Listed here are 7 point defects in crystals that contain lithium together with their density of states near the Fermi level, distance to the site's neighbours and change in volume per atom, as calculated in SIESTA at the PBEsol level.

| crystal | crystal structure | defect | DOS within 0.4 eV of the Fermi level (states/eV per atom) | mean distance to neighbours (Å) | change in volume (%) |
|---|---|---|---|---|---|
| LiInO | Cmmm | Mg-doped, −0.8% biaxial strain in the (110) plane, cell of 24 atoms | 0.169 | 1.93 | -0.339 |
| LiZn3 | P6_3/mmc | Ga-doped, cell of 24 atoms | 0.196 | 2.70 | 1.643 |
| Li | R-3m | Cd-doped, cell of 48 atoms | 0.431 | 2.94 | -1.631 |
| Li4La2InTl | R-3m | Zn-doped, cell of 32 atoms | 0.444 | 3.01 | -0.734 |
| Li2InNi | F-43m | 12.5% Co | 0.503 | 2.65 | 0.128 |
| CaLi2 | cubic Laves | Ba-doped, cell of 24 atoms | 0.774 | 3.72 | 2.653 |
| SrLi2 | cubic Laves | La-doped, cell of 48 atoms | 0.828 | 3.71 | -2.002 |

In this table there is no clear relation between the change in volume per atom and the density of states near the Fermi level. The change in volume per atom ranges from -2.002 % for La-doped SrLi2 to 2.653 % for Ba-doped CaLi2.